# Table of density, mean nearest-neighbour distance and band gap for crystals that contain aluminium

Tblite 0.8.0 was used with GFN1-xTB to calculate the density, mean nearest-neighbour distance and band gap of the 11 crystals that contain aluminium tabulated below. The mean atomic mass is not a calculated result. It follows directly from the chemical formula.

```
crystal,structure,density (g/cm³),mean nearest-neighbour distance (Å),mean atomic mass (u),band gap (eV)
AlB5P3N3,C2,2.0,1.61,18.0,1.7
AlB3P4,Pmm2,2.0,1.94,22.9,0.0
AlB5P6,P-6m2,2.1,1.99,22.2,0.0
AlB7P8,Pmm2,2.1,1.89,21.9,0.0
AlB7N8,P-6m2,2.2,1.48,13.4,2.0
AlB7P8,Fmm2,2.2,1.91,21.9,0.3
AlB3PN3,P3m1,3.2,1.70,16.6,0.0
AlB3N4,P-4m2,3.3,1.63,14.4,2.2
AlB5N6,Cm,3.4,1.59,13.8,3.5
AlB5N6,P3m1,3.4,1.58,13.8,0.8
AlB5As6,Amm2,4.0,1.97,44.2,0.0
```

There is a broad tendency for a higher mean atomic mass to go with a smaller band gap. The trend does not hold for AlB7P8 (Fmm2) and AlB3PN3. Although AlB7P8 (Fmm2) has the higher mean atomic mass of the two (21.9 u versus 16.6 u), its band gap of 0.3 eV is larger than that of AlB3PN3 (0.0 eV). Of the crystals in the table, 6 contain nitrogen. Their mean band gap is 1.7 eV, whereas the others average 0.1 eV.